Crystals of space group R3m and their volume per atom and density

Below you'll find volume per atom and density for 11 crystals of space group R3m. These are calculated values. I used Quantum ESPRESSO 7.5 with PBE. I didn't calculate the mean atomic mass. It's taken from the formula of each crystal.

| crystal | volume per atom (Å³) | density (g/cm³) | mean atomic mass (u) |
|---|---|---|---|
| CdSnP2 | 26.515 | 4.589 | 73.3 |
| Ga3In4As5P2 | 26.202 | 5.002 | 78.9 |
| GaInSbP | 28.353 | 4.938 | 84.3 |
| GaInN2 | 13.925 | 6.337 | 53.1 |
| Al2O3 | 9.354 | 3.620 | 20.4 |
| AlGa2In2As5 | 25.991 | 4.924 | 77.1 |
| NbSiGeC | 17.100 | 4.992 | 51.4 |
| Y2Ni3SbCl | 18.886 | 6.420 | 73.0 |
| Ti5V2C2N5 | 9.465 | 5.455 | 31.1 |
| Al2AsP | 22.165 | 2.994 | 40.0 |
| HfNbSiC | 14.931 | 8.661 | 77.9 |

The largest volume per atom in the table belongs to GaInSbP (28.353 Å³). The smallest belongs to Al2O3 (9.354 Å³). If you sort by mean atomic mass, the volume per atom mostly rises along with it. A higher mean atomic mass tends to mean a larger volume per atom. It doesn't hold for every pair. HfNbSiC has a mean atomic mass of 77.9 u and Al2AsP one of 40.0 u. Still, the volume per atom of HfNbSiC (14.931 Å³) is smaller than that of Al2AsP (22.165 Å³). Keep in mind that PBE usually overestimates volumes slightly. The densities are then slightly low.